The calculations used PET-OMat-S in UPET 0.3.1 and cover 7 crystals of four elements. For each, the table gives the transverse speed of sound, formation energy and Young's modulus.

| crystal | structure | transverse speed of sound (km/s) | formation energy (eV/atom) | Young's modulus (GPa) |
|---|---|---|---|---|
| ZrHf2CN2 | P3m1 | 3.69 | -1.5767 | 372.73 |
| Sc4GaInN6 | Pmmm | 4.59 | -1.2286 | 283.11 |
| Ba4MgZnAs4 | I222 | 1.91 | -0.9817 | 45.81 |
| Zr2TiPtSi4 | Pm | 2.76 | -0.6797 | 139.70 |
| NaAlHg2S4 | I-42m | 1.66 | -0.6680 | 36.14 |
| SnPb4TeSe4 | R3m | 1.64 | -0.5091 | 51.95 |
| Ni2CuAg3Sn2 | Pm | 1.30 | 0.0270 | 45.76 |

There is a tendency for the formation energy to be lower where the transverse speed of sound is higher. The tendency does not hold for Sc4GaInN6 and ZrHf2CN2. Although Sc4GaInN6 has a higher transverse speed of sound, 4.59 km/s compared with 3.69 km/s, its formation energy of -1.2286 eV/atom is higher than the -1.5767 eV/atom of ZrHf2CN2. Of all crystals listed, Ni2CuAg3Sn2 has the highest formation energy (0.0270 eV/atom), while ZrHf2CN2 has the lowest formation energy (-1.5767 eV/atom).